Maximum gap near the Fermi level and defect formation energy across a set of point defects in crystals that contain lead

Here we collect 19 point defects in crystals that contain lead and list their maximum gap near the Fermi level and defect formation energy. All values were calculated with PBEsol, using Quantum ESPRESSO.

```
crystal     crystal structure                                                                 defect  max. gap near the Fermi level (eV)  defect formation energy (eV)
Pb4TeSe2S                C2/m                                     Te-on-S antisite, cell of 32 atoms                               0.275                           0.4
GePbC2                  P-4m2                                           Pb vacancy, cell of 31 atoms                               0.302                           4.2
Pb5SeS4                  R-3m                             Pb vacancy (site 1 of 3), cell of 29 atoms                               0.423                           2.2
BaPbO3                   Imma                                           Pb vacancy, cell of 29 atoms                               0.464                           8.1
Pb3SeS2                I4/mmm                    Pb vacancy (next to 2 S and 4 Se), cell of 29 atoms                               0.485                           2.2
Pb5TeS4                  I4/m                    Pb vacancy (next to 4 S and 2 Te), cell of 29 atoms                               0.544                           1.8
HgPbS2                    R3m                                    Hg-on-Pb antisite, cell of 28 atoms                               0.789                           0.8
SiPb2Se4               P2_1/c                             Se vacancy (site 4 of 4), cell of 27 atoms                               1.137                           2.0
PbTiO3                   P4mm                                      Pb interstitial, cell of 31 atoms                               1.276                           7.2
TiSnPb2O6                P4mm                     Sn-on-Pb antisite (12-fold site), cell of 30 atoms                               1.349                           0.3
SnPbO3       cubic perovskite                                           Pb vacancy, cell of 39 atoms                               1.433                           4.4
ScTaPb2O6                Amm2                             O vacancy (next to 2 Sc), cell of 29 atoms                               1.554                           4.8
BaTi2PbO6                Pmm2                                       H interstitial, cell of 31 atoms                               2.112                           0.7
ZrTi2Pb3O9                 Cm                      Zr-on-Pb antisite (5-fold site), cell of 30 atoms                               2.302                          -2.3
WMoPb2O8                  I-4                             Pb vacancy (site 1 of 2), cell of 23 atoms                               2.372                           5.2
Al2PbS4                  Cccm                                       F interstitial, cell of 29 atoms                               2.483                          -1.4
PbCl2                fluorite                                           Cl vacancy, cell of 23 atoms                               2.819                           3.3
BaPbF6                   R-3m  F vacancy, +1.6% biaxial strain in the (0001) plane, cell of 23 atoms                               2.843                           2.8
CaPbF4                   R-3m   Ca vacancy, −1% biaxial strain in the (0001) plane, cell of 23 atoms                               3.452                           9.9
```

Sorting the table by defect formation energy does not put the maximum gap near the Fermi level in any recognisable order. The mean maximum gap near the Fermi level is 0.580 eV for the 4 crystals that contain selenium and 1.740 eV for all the others. All defects here are neutral. Their energies refer to atoms exchanged with the pure elements.